Table of mean nearest-neighbour distance and surface energy for films with (010) faces that contain nitrogen

In the following table you will find 15 films with (010) faces that contain nitrogen together with their mean nearest-neighbour distance and surface energy. All of these numbers were calculated with PET-OMAD-S in UPET.

```
crystal	crystal structure	film	mean nearest-neighbour distance (Å)	surface energy (J/m²)
ZrHf2CN2(010)	Imm2	6.9 Å	2.2213	1.64
Hf2V2CN3(010)	C2/m	6.1 Å	2.0226	2.56
Ta2NbCN2(010)	Amm2	9.1 Å	2.0471	3.23
Al2In3As4N(010)	R3m	8.1 Å	2.3828	0.50
ZrTi2N3(010)	Immm	8.8 Å	2.0857	1.31
Hf2CN(010)	Pmmn	6.9 Å	2.2211	1.76
Sc3AlN4(010)	C2/m	4.7 Å	2.0215	3.00
Si2SnN4(010)	P2_1/m	7.6 Å	1.7388	1.99
HfTiN(010)	Cmmm	11.3 Å	2.1113	2.42
YSc4N5(010)	Immm	6.9 Å	2.2133	1.25
ScInN2(010)	Cmmm	18.3 Å	2.2230	1.08
GaAl3N4(010)	Cm	7.9 Å	1.8499	2.22
Ti2CN(010)	Pmmn	8.5 Å	2.0651	1.69
YSc2In2N5(010)	Immm	7.0 Å	2.2689	0.99
Ge2SiN4(010)	P2_1/m	4.5 Å	1.7301	2.40
```

I find the largest mean nearest-neighbour distance for Al2In3As4N(010), 2.3828 Å, and the smallest for Ge2SiN4(010), 1.7301 Å. A higher surface energy usually goes with a smaller mean nearest-neighbour distance here. Compare Ta2NbCN2(010) with Si2SnN4(010). Although Ta2NbCN2(010) has the higher surface energy, 3.23 J/m² against 1.99 J/m², its mean nearest-neighbour distance of 2.0471 Å is larger than that of Si2SnN4(010), 1.7388 Å.